For 13 crystals that contain oxygen, the table gives the formation energy, Young's modulus and elastic constant C44 that SevenNet yields at the SevenNet-0 level.

| crystal | structure | formation energy (eV/atom) | Young's modulus (GPa) | C44 (GPa) |
|---|---|---|---|---|
| KNaSb2O6 | R3 | -1.67 | 64.65 | 15.73 |
| Na4TaO4 | I4/m | -1.82 | 45.42 | 22.14 |
| CuScO2 | R-3m | -2.41 | 115.87 | 22.75 |
| TaZnO3 | cubic perovskite | -1.93 | 155.39 | 35.51 |
| LiTi2InO6 | R3 | -2.59 | 145.08 | 46.82 |
| MgO | wurtzite | -2.65 | 115.12 | 49.46 |
| MgTiB2O6 | R-3 | -2.72 | 178.25 | 51.05 |
| Sr2NbSnO6 | P4/mmm | -2.50 | 179.77 | 52.73 |
| Zr2NbO6 | I4/mmm | -2.96 | 214.08 | 53.59 |
| Sn2Sb2O7 | Fd-3m | -1.40 | 172.12 | 60.31 |
| SrSnO3 | cubic perovskite | -2.22 | 198.60 | 71.62 |
| Ba3HfTi2O9 | P-3m1 | -3.22 | 242.22 | 93.70 |
| Zr2NbO6 | P-3m1 | -2.97 | 223.24 | 112.35 |

- Where the elastic constant C44 is higher, the Young's modulus is usually higher too.
- An exception is MgO, whose elastic constant C44 of 49.46 GPa is higher than that of TaZnO3 (35.51 GPa), while its Young's modulus, 115.12 GPa, is lower than that of TaZnO3, 155.39 GPa.
- The elastic constant C44 ranges from 15.73 GPa for KNaSb2O6 to 112.35 GPa for Zr2NbO6 (P-3m1).
- Splitting the table, we find a mean elastic constant C44 of 72.89 GPa for the 3 crystals that contain niobium and of 46.91 GPa for all others.

The calculations do not tell whether each of these crystals can actually be made. Some of them exist only on paper.